# Effective hole mass and band gap of crystals of space group Pnma

For 6 crystals of space group Pnma I calculated the effective hole mass and band gap with PBEsol, using SIESTA, and collected the results below. Before these calculations, the structures had been relaxed with r2SCAN.

| crystal | hole mass (mₑ) | band gap (eV) |
|---|---|---|
| KTaO3 | 1.706 | 1.721 |
| NaTaO3 | 2.071 | 2.154 |
| LiTaO3 | 2.791 | 2.569 |
| ScTa3O9 | 1.623 | 2.633 |
| AlGaO3 | 1.620 | 2.682 |
| YGaO3 | 1.129 | 3.894 |

The effective hole mass runs from 1.129 mₑ for YGaO3 up to 2.791 mₑ for LiTaO3. As a rule, though with exceptions, the band gap is smaller where the effective hole mass is larger. LiTaO3 and KTaO3 go against this. LiTaO3 has the larger effective hole mass of the two (2.791 mₑ against 1.706 mₑ), yet its band gap is larger: 2.569 eV against 1.721 eV. LiTaO3 2.791 mₑ, NaTaO3 2.071 mₑ, KTaO3 1.706 mₑ: a step down the group each time, and each time a drop in the effective hole mass. One thing to remember: PBEsol tends to underestimate band gaps relative to measurement.